Calculated values of minimum direct gaps follow for 16 crystals that contain aluminium. Method: G0W0@PBEsol. Program: VASP 6.6.1. The structures used here were relaxed in advance at the LDA level. Mean atomic mass is taken from the formula rather than calculated.

| crystal | structure | minimum direct gap (eV) | mean atomic mass (u) |
|---|---|---|---|
| GaAlSb2 | P-4m2 | 1.220 | 85.1 |
| TaAlPb2O6 | P4/mmm | 2.857 | 71.8 |
| Al3Sb2As | Imm2 | 1.688 | 66.6 |
| AlAs | wurtzite | 2.601 | 51.0 |
| AlGa2InS6 | R3 | 2.182 | 47.4 |
| AlBAs2 | R3m | 1.369 | 46.9 |
| TaAlO4 | P-4m2 | 4.813 | 45.3 |
| Al2GaInP4 | Pm | 2.184 | 45.3 |
| LaAlO3 | R-3c | 5.770 | 42.8 |
| AlGaIn2O6 | P-6m2 | 4.105 | 42.2 |
| YAlGa2N4 | P2/m | 2.258 | 38.9 |
| Ca2TaAlO6 | I4/m | 6.131 | 38.4 |
| GaAlN2 | P-4m2 | 4.564 | 31.2 |
| Al5InN6 | P-3m1 | 4.874 | 27.8 |
| AlCuC2O6 | R-3 | 2.933 | 21.1 |
| AlB2N3 | P6_3mc | 6.699 | 15.1 |

Broadly, as the minimum direct gap rises here, the mean atomic mass falls. LaAlO3 and AlCuC2O6 are an exception. The minimum direct gap of LaAlO3, 5.770 eV, exceeds that of AlCuC2O6, 2.933 eV, yet the mean atomic mass of LaAlO3 is higher: 42.8 u against 21.1 u. Mean minimum direct gap: 1.886 eV for the 3 crystals that contain arsenic, 3.892 eV for the rest. At the top of the range in minimum direct gap stands AlB2N3, with 6.699 eV. At the bottom stands GaAlSb2, with 1.220 eV.